### Computed maximum atomic spin moment and distance to the site's neighbours for point defects in crystals that contain cobalt

This table lists the maximum atomic spin moment and distance to the site's neighbours of 10 point defects in crystals that contain cobalt, calculated with PBE in GPAW.

```json
[
  {"crystal": "Fe3Co2Ni", "crystal structure": "P4/mmm", "defect": "16.7% Cu, −3% biaxial strain in the (001) plane", "max. spin moment of an atom (μB)": 2.770, "mean distance to neighbours (Å)": 2.489},
  {"crystal": "Co2Rh", "crystal structure": "P-6m2", "defect": "12.5% Au", "max. spin moment of an atom (μB)": 1.959, "mean distance to neighbours (Å)": 2.774},
  {"crystal": "Co3Sn2S2", "crystal structure": "R-3m", "defect": "25% Sb", "max. spin moment of an atom (μB)": 0.592, "mean distance to neighbours (Å)": 2.747},
  {"crystal": "AlCo3Pt2", "crystal structure": "P2/m", "defect": "25% Zn", "max. spin moment of an atom (μB)": 1.517, "mean distance to neighbours (Å)": 2.610},
  {"crystal": "NbCo2", "crystal structure": "cubic Laves", "defect": "Ti-doped, cell of 24 atoms", "max. spin moment of an atom (μB)": 0.335, "mean distance to neighbours (Å)": 2.809},
  {"crystal": "Hf4Co7Ge6", "crystal structure": "Im-3m", "defect": "12.5% Nb", "max. spin moment of an atom (μB)": 0.261, "mean distance to neighbours (Å)": 2.774},
  {"crystal": "Fe9Co7", "crystal structure": "Pm-3m", "defect": "Zn-doped, cell of 32 atoms", "max. spin moment of an atom (μB)": 2.789, "mean distance to neighbours (Å)": 2.510},
  {"crystal": "CoCu", "crystal structure": "P-3m1", "defect": "16.7% Ag", "max. spin moment of an atom (μB)": 1.764, "mean distance to neighbours (Å)": 2.689},
  {"crystal": "VCo2Sn", "crystal structure": "Heusler", "defect": "Al-doped, cell of 32 atoms", "max. spin moment of an atom (μB)": 1.235, "mean distance to neighbours (Å)": 2.493},
  {"crystal": "AlFeCo2", "crystal structure": "P4/mmm", "defect": "25% Ge", "max. spin moment of an atom (μB)": 2.859, "mean distance to neighbours (Å)": 2.488}
]
```

In most cases, the crystals with a larger distance to the site's neighbours show a smaller maximum atomic spin moment. Compare Co2Rh with 12.5% Au with Al-doped VCo2Sn. Although the distance to the site's neighbours of Co2Rh with 12.5% Au is larger (2.774 Å against 2.493 Å), its maximum atomic spin moment is larger, at 1.959 μB against 1.235 μB.

The mean maximum atomic spin moment is 2.806 μB across the 3 crystals that contain iron, compared with 1.095 μB across the others. Although the distance to the site's neighbours of Al-doped VCo2Sn (2.493 Å) is close to that of AlFeCo2 with 25% Ge (2.488 Å), the maximum atomic spin moment is quite different: 1.235 μB for Al-doped VCo2Sn and 2.859 μB for AlFeCo2 with 25% Ge.